## Results for films that contain titanium: mean nearest-neighbour distance and surface energy

The values below are mean nearest-neighbour distance and surface energy of 6 films that contain titanium, computed with SevenNet-l3i5+D3(BJ) as implemented in SevenNet.

<table>
<tr><th>crystal</th><th>crystal structure</th><th>film</th><th>mean nearest-neighbour distance (Å)</th><th>surface energy (J/m²)</th></tr>
<tr><td>HfTiO4(001)</td><td>P2_1</td><td>15.2 Å</td><td>1.9372</td><td>2.689</td></tr>
<tr><td>MgHfTiO5(100)</td><td>C2/m</td><td>10.0 Å</td><td>1.9152</td><td>1.585</td></tr>
<tr><td>Ti2GeSnO8(010)</td><td>Immm</td><td>9.8 Å</td><td>1.9154</td><td>1.284</td></tr>
<tr><td>ZrTiO4(100)</td><td>Pmma</td><td>5.8 Å</td><td>1.9305</td><td>0.981</td></tr>
<tr><td>MgTiO3(001)</td><td>C2/m</td><td>12.7 Å</td><td>1.9074</td><td>0.961</td></tr>
<tr><td>TiO2(101)</td><td>I4_1/amd</td><td>7.0 Å</td><td>1.8594</td><td>0.748</td></tr>
</table>

Of all entries, HfTiO4(001) has the largest mean nearest-neighbour distance, 1.9372 Å, and TiO2(101) the smallest, 1.8594 Å. Most crystals with a higher surface energy also show a larger mean nearest-neighbour distance, although the pattern is not strict. Compare MgHfTiO5(100) and ZrTiO4(100): the surface energy is 1.585 J/m² for MgHfTiO5(100) and 0.981 J/m² for ZrTiO4(100), yet the mean nearest-neighbour distance of MgHfTiO5(100), 1.9152 Å, is smaller than that of ZrTiO4(100), 1.9305 Å.